Calculated Debye temperature, effective electron mass, effective hole mass and bulk modulus of crystals of space group Pm-3m

This table covers 8 crystals of space group Pm-3m. For each one it gives the Debye temperature, effective electron mass, effective hole mass and bulk modulus. We calculated these with PBE, using VASP.

| crystal | elastic Debye temperature (K) | electron mass (mₑ) | hole mass (mₑ) | bulk modulus (GPa) |
|---|---|---|---|---|
| Ba3CaBr8 | 128.2 | 0.48 | 0.9 | 25.97 |
| Na4I3Cl | 175.9 | 0.31 | 0.9 | 16.99 |
| Ba4SeS3 | 235.7 | 0.44 | 0.5 | 40.17 |
| Na4Br3F | 236.3 | 0.37 | 1.9 | 21.66 |
| Sr4Se3S | 273.5 | 0.40 | 0.4 | 42.95 |
| Yb4S3O | 297.9 | 0.37 | 0.6 | 69.72 |
| Sr3PbF8 | 310.7 | 1.09 | 2.6 | 65.90 |
| Sc3InN4 | 712.9 | 0.31 | 0.6 | 188.31 |

The bulk modulus is highest for Sc3InN4, at 188.31 GPa. It is lowest for Na4I3Cl, at 16.99 GPa. The bulk modulus and the Debye temperature tend to rise together. A crystal with a higher bulk modulus usually has a higher Debye temperature too. Ba3CaBr8 does not fit the trend when compared with Na4I3Cl. It has the higher bulk modulus of the two (25.97 GPa and 16.99 GPa). However, its Debye temperature is lower (128.2 K and 175.9 K).